Density and mean nearest-neighbour distance for a set of crystals of space group Amm2

For 7 crystals of space group Amm2, the density and mean nearest-neighbour distance were calculated with vdW-DF-cx, using SIESTA, and are given in the following table.

| crystal | density (g/cm³) | mean nearest-neighbour distance (Å) |
|---|---|---|
| Ga2In2SbP3 | 4.75 | 2.4918 |
| TaSbS5 | 4.06 | 2.4647 |
| Ga2In2AsP3 | 4.62 | 2.4602 |
| HfPN3 | 5.79 | 1.7449 |
| CrMoO6 | 3.69 | 1.6948 |
| Li4PC2N3 | 1.36 | 1.6434 |
| AlBN2 | 2.67 | 1.5476 |

The largest mean nearest-neighbour distance in the table belongs to Ga2In2SbP3, with 2.4918 Å, and the smallest to AlBN2, with 1.5476 Å. The density and the mean nearest-neighbour distance tend to rise together across the table. The tendency does not hold for HfPN3 and TaSbS5. With a density of 5.79 g/cm³, HfPN3 exceeds TaSbS5 (4.06 g/cm³), but the mean nearest-neighbour distance of HfPN3, 1.7449 Å, is smaller than that of TaSbS5, 2.4647 Å.

Whether each of these crystals can be synthesized is not decided by such calculations, and some are known only as computed structures.